## Oxygen vacancies: outward shift of the neighbours and maximum shift of a host atom

Here are 13 oxygen vacancies. The columns show outward shift of the neighbours and maximum shift of a host atom. These are calculated values. The method is PBEsol, and the program is Quantum ESPRESSO 7.5.

```json
[
  {"crystal": "HfO2", "crystal structure": "P4_2/mnm", "defect": "O vacancy, cell of 23 atoms", "mean outward shift of neighbours (Å)": -0.01, "max. shift of a host atom (Å)": 0.05},
  {"crystal": "Ca4SbPO", "crystal structure": "I4mm", "defect": "O vacancy, cell of 34 atoms", "mean outward shift of neighbours (Å)": 0.05, "max. shift of a host atom (Å)": 0.10},
  {"crystal": "GaInCdO4", "crystal structure": "R3m", "defect": "O vacancy (next to 3 Ga), cell of 27 atoms", "mean outward shift of neighbours (Å)": -0.04, "max. shift of a host atom (Å)": 0.14},
  {"crystal": "Hf3TiO8", "crystal structure": "P-43m", "defect": "O vacancy (4-fold site), cell of 23 atoms", "mean outward shift of neighbours (Å)": -0.14, "max. shift of a host atom (Å)": 0.14},
  {"crystal": "Sr2TiNbO6", "crystal structure": "P4/mmm", "defect": "O vacancy (next to 2 Ti), cell of 29 atoms", "mean outward shift of neighbours (Å)": 0.06, "max. shift of a host atom (Å)": 0.14},
  {"crystal": "PtMoO4", "crystal structure": "Cmmm", "defect": "O vacancy (next to 1 Mo and 2 Pt), cell of 23 atoms", "mean outward shift of neighbours (Å)": -0.04, "max. shift of a host atom (Å)": 0.18},
  {"crystal": "HfTi2NbO8", "crystal structure": "Pmmm", "defect": "O vacancy (next to 2 Nb and 1 Ti), cell of 35 atoms", "mean outward shift of neighbours (Å)": -0.10, "max. shift of a host atom (Å)": 0.19},
  {"crystal": "Al2SiO5", "crystal structure": "P-1", "defect": "O vacancy (site 9 of 10), cell of 31 atoms", "mean outward shift of neighbours (Å)": -0.22, "max. shift of a host atom (Å)": 0.22},
  {"crystal": "AlGaIn2O6", "crystal structure": "Cm", "defect": "O vacancy (site 1 of 6), cell of 29 atoms", "mean outward shift of neighbours (Å)": -0.22, "max. shift of a host atom (Å)": 0.22},
  {"crystal": "Ag2O", "crystal structure": "P4_2/nnm", "defect": "O vacancy, +1.5% biaxial strain in the (001) plane, cell of 23 atoms", "mean outward shift of neighbours (Å)": -0.36, "max. shift of a host atom (Å)": 0.36},
  {"crystal": "LiBO2", "crystal structure": "P2_1/c", "defect": "O vacancy (3-fold site), cell of 31 atoms", "mean outward shift of neighbours (Å)": -0.30, "max. shift of a host atom (Å)": 0.65},
  {"crystal": "TiGeO4", "crystal structure": "Cmmm", "defect": "O vacancy (next to 1 Ge and 2 Ti), cell of 23 atoms", "mean outward shift of neighbours (Å)": -0.15, "max. shift of a host atom (Å)": 0.69},
  {"crystal": "V2O5", "crystal structure": "Pmmn", "defect": "O vacancy (2-fold site), cell of 27 atoms", "mean outward shift of neighbours (Å)": -0.08, "max. shift of a host atom (Å)": 2.39}
]
```

Compare the maximum shift of a host atom with the outward shift of the neighbours. Crystals with a larger maximum shift of a host atom mostly have a smaller outward shift of the neighbours. This is a tendency, not a rule. An exception is the O vacancy in V2O5 compared with the O vacancy in Al2SiO5. Its maximum shift of a host atom is larger: 2.39 Å versus 0.22 Å. Its outward shift of the neighbours is larger: -0.08 Å versus -0.22 Å. The O vacancy in Sr2TiNbO6 has the largest outward shift of the neighbours in the table, at 0.06 Å. The O vacancy in Ag2O has the smallest, at -0.36 Å.